Numerical experiment: lattice parameter c, volume per atom and density of crystals of space group I4mm that contain silver

The table lists the lattice parameter c, volume per atom and density of 10 crystals of space group I4mm that contain silver, all calculated with PET-MAD-S 1.6 in UPET.

```
crystal       c (Å)  volume per atom (Å³)  density (g/cm³)
Cs2AgBiI5Br   11.80                  42.9            5.016
Cu2AgAuSn2    12.63                  18.3           10.121
BaIn2AgIr     11.88                  25.1            8.821
Na4Ag4Te2SeS  14.58                  23.2            5.295
Rb2InAgBrCl5  10.69                  29.0            3.720
Cs2InAgClF5    9.37                  20.8            4.950
LaAl3Ag       10.80                  20.9            5.203
Rb2InAgBr5Cl  10.69                  32.2            4.275
SrAgSi3       10.07                  19.7            4.712
HfTiAg        11.29                  18.8            9.821
```

No crystal in the table exceeds Na4Ag4Te2SeS in lattice parameter c (14.58 Å), and none falls below Cs2InAgClF5 (9.37 Å). Sorting the table by density shows the lattice parameter c increasing for the most part.

A departure from this is found for Cs2InAgClF5 and Rb2InAgBrCl5. Although the density of Cs2InAgClF5 is higher (4.950 g/cm³ versus 3.720 g/cm³), its lattice parameter c is smaller (9.37 Å versus 10.69 Å). Na4Ag4Te2SeS and LaAl3Ag have almost the same density (5.295 g/cm³ and 5.203 g/cm³) but a clearly different lattice parameter c (14.58 Å and 10.80 Å).